## Comparison of density of states near the Fermi level and volume per atom across crystals that contain vanadium

Each row gives the calculated density of states near the Fermi level and volume per atom for one of 16 crystals that contain vanadium. The calculations used PBE, run in VASP.

\begin{tabular}{lrr}
\hline
crystal & DOS within 0.2 eV of the Fermi level (states/eV per atom) & volume per atom (Å³) \\
\hline
VPbSeO2 (P4/mmm) & 0.373 & 16.197 \\
VRe4 (Fmmm) & 0.948 & 14.701 \\
Ti2VSi6 (Fmmm) & 0.654 & 13.828 \\
Na2VZnO4 (P-6m2) & 0.159 & 13.442 \\
V4CoNiPt2 (Pm) & 0.970 & 13.317 \\
V6FeGe (Pm-3) & 0.965 & 13.013 \\
V3Cr3Ga2 (Pmm2) & 1.030 & 12.871 \\
La2VNiO6 (P4/mmm) & 0.349 & 11.748 \\
BaCaV2O6 (P4/mmm) & 0.335 & 11.742 \\
VNi2 (I4/mmm) & 0.777 & 11.648 \\
Zr2VN3 (P-6m2) & 0.626 & 11.184 \\
V4CN3 (P3m1) & 0.771 & 10.947 \\
Ta3VC4 (C2/m) & 0.427 & 10.761 \\
TaNb2VC4 (R3m) & 0.406 & 10.720 \\
VB (rock salt) & 0.271 & 9.822 \\
TiVMoN3 (P3m1) & 0.535 & 9.482 \\
\hline
\end{tabular}

V3Cr3Ga2 shows the highest density of states near the Fermi level of the set, 1.030 states/eV per atom, and Na2VZnO4 the lowest, 0.159 states/eV per atom. The data give no clear trend of volume per atom with density of states near the Fermi level. The 4 crystals that contain oxygen have a mean density of states near the Fermi level of 0.304 states/eV per atom, against 0.698 states/eV per atom for the others.